Computed mean nearest-neighbour distance and transverse speed of sound across crystals of space group F-43m

This table holds calculated mean nearest-neighbour distance and transverse speed of sound for 18 crystals of space group F-43m. The method was r2SCAN, and the program was the unnamed code.

```
crystal     mean nearest-neighbour distance (Å)  transverse speed of sound (km/s)
PtTeS                                     2.503                               1.8
NaLuRhSb                                  2.907                               2.2
MgIn4HgS8                                 2.547                               2.3
LiLuRhSb                                  2.827                               2.4
TiAlIrW                                   2.675                               2.6
LiAlCo4Se8                                2.380                               2.7
ZrMnIrGe                                  2.682                               2.7
TiNbAlMo                                  2.769                               2.9
MgIn4CdO8                                 2.132                               2.9
FeCoRuGe                                  2.533                               3.0
MgZnIn4O8                                 2.071                               3.2
TiNbRuMo                                  2.725                               3.2
LiCoIrSi                                  2.430                               3.4
TiSiO4                                    1.648                               3.8
SiGeO4                                    1.621                               4.2
BaCaAlRuO6                                2.086                               4.4
Mg4SiSnO8                                 1.867                               4.5
Mg4TiSiO8                                 1.831                               5.3
```

In most cases, where the transverse speed of sound is higher, the mean nearest-neighbour distance is smaller. Compare TiNbAlMo and PtTeS. TiNbAlMo has the higher transverse speed of sound, 2.9 km/s against 1.8 km/s. Its mean nearest-neighbour distance, 2.769 Å, is still larger than the 2.503 Å of PtTeS. Of all entries, Mg4TiSiO8 shows the highest transverse speed of sound, 5.3 km/s. At the other end is PtTeS, with 1.8 km/s.